Calculations with PBE in VASP give the distance to the site's neighbours and maximum gap near the Fermi level of the 12 antimony-doped crystals shown in the table.

```
crystal,crystal structure,defect,mean distance to neighbours (Å),max. gap near the Fermi level (eV)
CdSnPb4Te6,P-3m1,"Sb-doped, cell of 36 atoms",3.155,0.5
Pb2SeS,R-3m,"Sb-doped, cell of 28 atoms",3.111,0.4
MgHg4S5,R3m,"Sb-doped, cell of 30 atoms",2.646,0.3
Si3Ge2,Cm,"Sb-doped, cell of 30 atoms",2.627,0.5
Si5Ge2Sn,R3m,"Sb-doped, cell of 32 atoms",2.603,0.2
CaBi2O4,Imma,"Sb-doped, cell of 28 atoms",2.220,1.7
MgGaInO4,R3m,"Sb-doped, cell of 28 atoms",2.187,0.7
HfSnO4,Cmmm,"Sb-doped, cell of 24 atoms",2.122,1.3
Si4SnC5,I-4m2,"Sb-doped, cell of 50 atoms",2.114,1.1
Si3N4,P6_3/m,"Sb-doped, cell of 28 atoms",2.051,1.8
TiSi2SnO8,Immm,"Sb-doped, cell of 36 atoms",2.038,1.7
BaSrTi2O6,I4mm,"Sb-doped, cell of 30 atoms",1.999,2.1
```

In general, the larger the distance to the site's neighbours, the smaller the maximum gap near the Fermi level, although the trend is not strict. The trend does not hold for every pair. Sb-doped CdSnPb4Te6 has the larger distance to the site's neighbours (3.155 Å against 2.603 Å), yet its maximum gap near the Fermi level is larger than that of Sb-doped Si5Ge2Sn (0.5 eV against 0.2 eV). Split the table into the 5 crystals that contain oxygen and the rest. The mean maximum gap near the Fermi level is 1.5 eV for the first group and 0.7 eV for the second. Although the distance to the site's neighbours of Sb-doped CaBi2O4 (2.220 Å) nearly equals that of Sb-doped MgGaInO4 (2.187 Å), the maximum gap near the Fermi level differs clearly, 1.7 eV for Sb-doped CaBi2O4 and 0.7 eV for Sb-doped MgGaInO4. At one end of the maximum gap near the Fermi level range stands Sb-doped BaSrTi2O6 with 2.1 eV. At the other end stands Sb-doped Si5Ge2Sn with 0.2 eV.